This table contains calculated minimum optical phonon frequency and formation energy for 10 crystals that contain bismuth. Method: PBEsol. Program: VASP 6.6.1. Mean atomic masses are taken from the formulas, not from the calculations.

\begin{tabular}{lrrr}
\hline
crystal & min. optical phonon at Γ (cm⁻¹) & mean atomic mass (u) & formation energy (eV/atom) \\
\hline
InAuBi (half-Heusler) & 86 & 173.6 & -0.0764 \\
AlGaBi2 (P3m1) & 24 & 128.7 & 0.0949 \\
Bi2Sb2Te3S3 (Cm) & -27 & 114.0 & -0.1892 \\
RbBiSe2 (R-3m) & 56 & 113.1 & -0.7779 \\
Ba2Bi2Se3O2 (C2/m) & 50 & 106.8 & -1.5391 \\
AgBiF4 (Pmn2\_1) & 35 & 65.5 & -1.9241 \\
Ga2BiN3 (Imm2) & 83 & 65.1 & -0.0521 \\
NiBiO3 (R3c) & 100 & 63.1 & -1.0655 \\
NaSn2BiO6 (P4/mmm) & -148 & 56.5 & -1.5297 \\
KBiF4 (R-3m) & 69 & 54.0 & -2.6001 \\
\hline
\end{tabular}

No clear relation between mean atomic mass and minimum optical phonon frequency is seen in this table. The highest minimum optical phonon frequency in the table belongs to NiBiO3 (100 cm⁻¹), the lowest minimum optical phonon frequency to NaSn2BiO6 (-148 cm⁻¹). Negative phonon frequencies in the table correspond to imaginary modes, and these indicate instability of the structure in this form.